### The band gap, mean nearest-neighbour distance and Fermi velocity of crystals of space group R3m

Below you will find 12 crystals of space group R3m. Their band gap, mean nearest-neighbour distance and Fermi velocity were calculated with rVV10, and VASP 6.6.1 was the program used.

```
crystal   band gap (eV)  mean nearest-neighbour distance (Å)  mean Fermi velocity (×10⁵ m/s)
SnGeSiC           0.000                                2.174                             7.7
HgSnTeSe          0.000                                3.043                             6.8
ZrGeSnC           0.000                                2.358                             6.7
SiPbBi2           0.000                                2.893                             6.5
TaGeSnC           0.000                                2.311                             6.4
ZrHfN2            0.000                                2.135                             6.1
SiPbSb2           0.000                                2.728                             4.7
HfTiN2            0.000                                2.045                             4.5
TiGeSnC           0.000                                2.271                             4.4
SiPbAs2           0.000                                2.507                             3.9
HfVN2             0.000                                2.022                             2.5
NbTe2             0.000                                2.843                             2.4
```

Comparing mean nearest-neighbour distance and Fermi velocity in this table, no clear relation between the two appears. Among these crystals, HgSnTeSe has the largest mean nearest-neighbour distance (3.043 Å). The smallest value, 2.022 Å, is found for HfVN2. A clear trend appears in SiPbAs2 2.507 Å, SiPbSb2 2.728 Å, SiPbBi2 2.893 Å. Going down the group for the one element that changes, the mean nearest-neighbour distance goes up at every step.